### Density and density of states near the Fermi level across crystals that contain molybdenum

Calculated density and density of states near the Fermi level for 9 crystals that contain molybdenum. Method: PBE. Code: CP2K.

| crystal | structure | density (g/cm³) | DOS within 0.2 eV of the Fermi level (states/eV per atom) |
|---|---|---|---|
| TaW2Mo | P4/mmm | 16.331 | 0.37 |
| Ti2Mo2CN3 | Imm2 | 6.985 | 0.38 |
| Ti2PtMo | Heusler | 10.334 | 0.38 |
| Sr2MoO4 | I4/mmm | 5.475 | 0.38 |
| HfMoC2 | R3m | 8.671 | 0.55 |
| MoP | I4_1md | 7.229 | 0.62 |
| IrMoGe | P4/nmm | 12.446 | 0.84 |
| PtMo3 | Cu3Au type | 12.739 | 0.85 |
| TaWMo2As4 | P-6m2 | 8.455 | 1.05 |

The density of TaW2Mo is the highest here, 16.331 g/cm³. That of Sr2MoO4 is the lowest, 5.475 g/cm³. Density of states near the Fermi level and density do not follow each other here in any clear way.